Minimum direct gaps in crystals of two elements, calculated values

The table lists the minimum direct gaps of 8 crystals of two elements, calculated with QSGW in VASP 6.6.1. Before these calculations, the structures had been relaxed with PBEsol. No calculation is needed for the mean atomic mass, which the formula fixes.

```
crystal,structure,minimum direct gap (eV),mean atomic mass (u)
MgO,rock salt,9.055,20.2
Ga2O3,R-3c,6.247,37.5
ZnO,rock salt,4.905,40.7
ZnS,wurtzite,4.369,48.7
TlCl,rock salt,4.128,119.9
In2O3,R-3c,3.638,55.5
CdS,wurtzite,2.871,72.2
Y2Se3,P-3m1,2.614,82.9
```

Crystals with a higher mean atomic mass tend to have a smaller minimum direct gap, though not in every case. TlCl has a higher mean atomic mass than CdS (119.9 u against 72.2 u). Its minimum direct gap, at 4.128 eV, is nevertheless larger than the 2.871 eV of CdS. The 4 crystals that contain oxygen have a mean minimum direct gap of 5.961 eV. The others average 3.495 eV.